## Minimum direct gap, density, volume per atom and formation energy of crystals of space group P-3m1 from calculation

Here you find 16 crystals of space group P-3m1 with their minimum direct gap, density, volume per atom and formation energy, each calculated with PBE in VASP 6.6.1.

```
crystal      minimum direct gap (eV)  density (g/cm³)  volume per atom (Å³)  formation energy (eV/atom)
Ca2PbCl6                         4.2             3.44                  26.8                       -1.97
ZrHf2O6                          3.7             9.15                  11.0                       -3.45
Ca2PbBr6                         3.4             4.43                  31.9                       -1.70
Hf2SnO6                          3.0             9.54                  11.1                       -2.78
MgPb2Br6                         2.9             5.31                  31.9                       -1.07
LaSc2BiO6                        2.2             5.85                  15.1                       -2.89
AlGaAu2O4                        1.8             9.60                  12.0                       -1.52
AlGa3Ag4O8                       1.8             6.76                  12.2                       -1.42
Cs2PdC2                          1.7             4.33                  30.4                       -0.03
CsAg3O2                          1.5             4.88                  27.7                       -0.45
Cs4TaBiCl12                      1.4             3.33                  37.4                       -1.64
Rb2PtC2                          1.1             4.76                  27.2                       -0.13
Li2CeAs2                         0.7             4.66                  21.7                       -0.99
MgSnPb4Te6                       0.6             7.17                  33.5                       -0.45
HgSnPb4Te6                       0.6             7.81                  33.9                       -0.31
CaZn2As2                         0.4             4.97                  21.4                       -0.65
```

The minimum direct gap is largest for Ca2PbCl6, at 4.2 eV, and smallest for CaZn2As2, at 0.4 eV. As the minimum direct gap rises, the formation energy tends to fall. Compare Cs2PdC2 and CaZn2As2: the minimum direct gap is 1.7 eV for Cs2PdC2 and 0.4 eV for CaZn2As2, while the formation energy is -0.03 eV/atom and -0.65 eV/atom. So Cs2PdC2 has the larger minimum direct gap but a higher formation energy. You find a further exception in Ca2PbBr6 and LaSc2BiO6. Although Ca2PbBr6 has the larger minimum direct gap, 3.4 eV compared with 2.2 eV for LaSc2BiO6, its formation energy of -1.70 eV/atom is higher than the -2.89 eV/atom of LaSc2BiO6. Keep in mind that the calculations say nothing about whether each crystal can actually be made, and some exist only on paper.